The values in this table are calculated Debye temperature, elastic constant C11 and Young's modulus for 8 crystals that contain tin, obtained with GFN1-xTB as implemented in tblite 0.8.0.

```
crystal,structure,elastic Debye temperature (K),C11 (GPa),Young's modulus (GPa)
Si7SnC8,F-43m,853.79,313,313
Si9SnC2,P3,530.89,199,138
Si7Sn,I-42m,440.40,126,105
Si7Sn,P-43m,434.86,125,103
Si6SnC,R3m,391.08,143,85
Si3Sn,P-4m2,353.83,128,86
Si4GeSn,I-4m2,349.89,129,85
Si4Ge5Sn,I-4m2,328.50,125,87
```

The Debye temperature is highest for Si7SnC8 (853.79 K) and lowest for Si4Ge5Sn (328.50 K). Crystals with a higher Debye temperature mostly have a higher Young's modulus as well. Compare Si6SnC and Si4Ge5Sn: the Debye temperature is 391.08 K for Si6SnC and 328.50 K for Si4Ge5Sn, while the Young's modulus is 85 GPa and 87 GPa. So the crystal with the higher Debye temperature here has the lower Young's modulus. The 3 crystals that contain carbon have a mean Debye temperature of 591.92 K, the others one of 381.50 K.